The table lists the maximum zone-centre phonon frequency without LO shift and volume per atom of 16 crystals of space group P4/mmm that contain germanium, calculated with PET-OMat-S in UPET.

<table>
<tr><th>crystal</th><th>max. phonon at Γ, no LO shift (cm⁻¹)</th><th>volume per atom (Å³)</th></tr>
<tr><td>Ge2SeS</td><td>136</td><td>21.5</td></tr>
<tr><td>LiGe2BiO6</td><td>809</td><td>10.9</td></tr>
<tr><td>Mo2GeSnO8</td><td>630</td><td>10.4</td></tr>
<tr><td>NbMoGe4</td><td>231</td><td>16.0</td></tr>
<tr><td>Mn6SiGe</td><td>345</td><td>12.0</td></tr>
<tr><td>WGeO4</td><td>583</td><td>10.1</td></tr>
<tr><td>CuGeTe2</td><td>100</td><td>23.7</td></tr>
<tr><td>Ni3PtGe4</td><td>201</td><td>14.0</td></tr>
<tr><td>Pt2SiGe</td><td>296</td><td>15.8</td></tr>
<tr><td>GeSnTeS</td><td>110</td><td>26.9</td></tr>
<tr><td>GeSnTe2</td><td>88</td><td>30.1</td></tr>
<tr><td>Al3Ni5Ge2</td><td>356</td><td>12.4</td></tr>
<tr><td>Cd7Ge</td><td>114</td><td>22.6</td></tr>
<tr><td>ZnCoGe2S4</td><td>456</td><td>23.0</td></tr>
<tr><td>HfGeO4</td><td>666</td><td>10.3</td></tr>
<tr><td>CdRe6GeC2</td><td>815</td><td>14.0</td></tr>
</table>

Compared pair by pair, the crystal whose volume per atom is larger usually has the lower maximum zone-centre phonon frequency without LO shift. ZnCoGe2S4 and Ni3PtGe4 run counter to this tendency. The volume per atom of ZnCoGe2S4 (23.0 Å³) exceeds that of Ni3PtGe4 (14.0 Å³), whereas the maximum zone-centre phonon frequency without LO shift of ZnCoGe2S4 (456 cm⁻¹) is higher than that of Ni3PtGe4 (201 cm⁻¹). The 3 crystals that contain tellurium have a mean volume per atom of 26.9 Å³, the others a mean of 14.8 Å³. Of all entries, GeSnTe2 has the largest volume per atom (30.1 Å³) and WGeO4 the smallest volume per atom (10.1 Å³). Similar volumes per atom do not guarantee similar maximum zone-centre phonon frequencies without LO shift: Cd7Ge has 22.6 Å³ and 114 cm⁻¹, ZnCoGe2S4 has 23.0 Å³ and 456 cm⁻¹.